Maximum shift of a host atom and defect formation energy across silicon vacancies

Below are maximum shift of a host atom and defect formation energy of 12 silicon vacancies. None of the values is measured. They were computed in GPAW with PBEsol.

```
crystal    crystal structure                                                                                defect  max. shift of a host atom (Å)  defect formation energy (eV)
CoNi3Si8                Cmmm                            Si vacancy (next to 2 Co, 2 Ni and 6 Si), cell of 23 atoms                           0.06                          1.90
TaSi2                 P6_222                                                          Si vacancy, cell of 26 atoms                           0.12                          1.64
WSi2                  I4/mmm                 Si vacancy, −3.6% biaxial strain in the (001) plane, cell of 26 atoms                           0.14                          1.35
Si3Ge2C5                 R3m                                            Si vacancy (site 1 of 3), cell of 39 atoms                           0.18                          5.94
W2MoSi6                 C222                             Si vacancy (next to 3 Mo, 5 Si and 2 W), cell of 35 atoms                           0.18                          1.36
MoSi2C3                 P3m1                                            Si vacancy (site 4 of 4), cell of 47 atoms                           0.20                          5.76
SiC                      R3m                                            Si vacancy (site 3 of 5), cell of 39 atoms                           0.31                          7.25
SiGe                    P3m1  Si vacancy (site 1 of 3), +1.5% biaxial strain in the (0001) plane, cell of 23 atoms                           0.43                          2.41
Si5Sn3                  Cmm2                                            Si vacancy (site 3 of 3), cell of 31 atoms                           0.47                          1.53
SiGe2Sn                I-42d                   Si vacancy, −3% biaxial strain in the (001) plane, cell of 31 atoms                           0.50                          1.53
Si3GeO8                   C2                                            Si vacancy (site 2 of 2), cell of 23 atoms                           0.54                         15.63
Si4Ge4SnC                 Cm                                            Si vacancy (site 4 of 4), cell of 29 atoms                           1.63                          1.47
```

At the top of the maximum shift of a host atom range is the Si vacancy in Si4Ge4SnC, with 1.63 Å. At the bottom is the Si vacancy in CoNi3Si8, with 0.06 Å. The maximum shift of a host atom and the defect formation energy show no clear relation in this table. Split the table by whether the crystals contain tin. The 3 that do average 0.87 Å in maximum shift of a host atom. The rest average 0.24 Å.

Each defect is neutral. Its energy counts atoms as exchanged with the pure elements.